### Computed elastic constant C33 and minimum optical phonon frequency of crystals of three elements

The table gives elastic constant C33 and minimum optical phonon frequency of 10 crystals of three elements. These are calculated values, obtained with MACE-MPA-0 in MACE.

```
crystal              C33 (GPa)  min. optical phonon at Γ (cm⁻¹)
ZnPbCl6 (R-3)               51                               54
CdPb2Te3 (P-3m1)            64                               33
LiGdAl3 (I4mm)              86                              111
MgCuO2 (P-4m2)              94                              183
La4P2O3 (P-6m2)            167                              -74
ThZnIr (P-62m)             168                               66
AlCoCu (I4mm)              185                              178
Hf3V2Al3 (P6_3/mcm)        190                               11
Ti2NiRh (P4/mmm)           194                               68
ZrAlN (P31m)               203                              115
```

No clear link between the elastic constant C33 and the minimum optical phonon frequency appears in these results. The elastic constant C33 ranges from 51 GPa for ZnPbCl6 to 203 GPa for ZrAlN. A negative entry in this table marks an imaginary frequency. Such a mode means the structure is unstable as given.